The table lists the density, lattice parameter b, formation energy and volume per atom of 8 crystals of space group Pm that contain antimony, all calculated with LDA in SIESTA.

\begin{tabular}{lrrrr}
\hline
crystal & density (g/cm³) & b (Å) & formation energy (eV/atom) & volume per atom (Å³) \\
\hline
Bi3Sb & 9.360 & 4.471 & 0.0069 & 33.2 \\
Cd3Pd3Sb2 & 9.992 & 4.442 & -0.2437 & 18.7 \\
InSb3Te6 & 6.677 & 4.305 & -0.1600 & 31.0 \\
ScBiSb2Te6 & 6.747 & 4.228 & -0.4204 & 31.1 \\
Sb4Te2Se3S & 6.114 & 4.101 & -0.2624 & 27.5 \\
Sb2TeSeS & 5.952 & 4.076 & -0.2677 & 26.9 \\
Sb4Te2SeS3 & 5.784 & 4.050 & -0.2937 & 26.3 \\
TaV2SbO10 & 5.284 & 3.737 & -2.4360 & 12.7 \\
\hline
\end{tabular}

The lattice parameter b spans from TaV2SbO10, at 3.737 Å, to Bi3Sb, at 4.471 Å. On the whole, the crystals with a larger lattice parameter b are also the ones with a higher density. Compare Bi3Sb and Cd3Pd3Sb2. The lattice parameter b of Bi3Sb is larger (4.471 Å against 4.442 Å), but its density is lower (9.360 g/cm³ against 9.992 g/cm³). Whether all of these crystals can be made is not something these calculations show. Some exist only on paper so far.